For each of 10 films with (10-11) faces, the table gives the band gap, electron affinity, surface energy and ionisation energy as calculated with r2SCAN in VASP.

| crystal | crystal structure | film | band gap (eV) | electron affinity (eV) | surface energy (J/m²) | ionisation energy (eV) |
|---|---|---|---|---|---|---|
| BeF2(10-11) | P6_222 | 13.3 Å | 6.957 | 2.386 | 0.697 | 9.34 |
| La2SO2(10-11) | P-3m1 | 6.2 Å | 3.524 | 1.463 | 0.609 | 4.99 |
| GaSiO3(10-11) | P-31m | 10.1 Å | 3.767 | 3.451 | 1.253 | 7.22 |
| CdTiO3(10-11) | R-3 | 13.0 Å | 3.161 | 3.236 | 1.207 | 6.40 |
| CaZn2Sb2(10-11) | P-3m1 | 6.8 Å | 0.834 | 3.462 | 0.347 | 4.30 |
| La2O3(10-11) | P-3m1 | 11.8 Å | 1.366 | 0.854 | 1.319 | 2.22 |
| KSbO3(10-11) | R-3 | 9.1 Å | 3.125 | 1.786 | 0.748 | 4.91 |
| TiO2(10-11) | P6_222 | 3.9 Å | 3.079 | 4.721 | 0.590 | 7.80 |
| Ca2SF2(10-11) | P-3m1 | 9.0 Å | 1.465 | 0.906 | 1.338 | 2.37 |
| BaCd2P2(10-11) | P-3m1 | 10.3 Å | 1.404 | 2.353 | 0.434 | 3.76 |

The band gaps and ionisation energies broadly rise together: crystals with a larger band gap mostly show a higher ionisation energy. One departure from the tendency involves La2SO2(10-11) and TiO2(10-11). Although La2SO2(10-11) has the larger band gap of the two, at 3.524 eV against 3.079 eV, its ionisation energy of 4.99 eV is lower than the 7.80 eV of TiO2(10-11). The comparison of Ca2SF2(10-11) with CaZn2Sb2(10-11) gives a further exception. The band gap is 1.465 eV for Ca2SF2(10-11) and 0.834 eV for CaZn2Sb2(10-11), so Ca2SF2(10-11) has the larger band gap, yet its ionisation energy of 2.37 eV is lower than the value of 4.30 eV for CaZn2Sb2(10-11). The largest band gap in the table belongs to BeF2(10-11), at 6.957 eV, and the smallest to CaZn2Sb2(10-11), at 0.834 eV.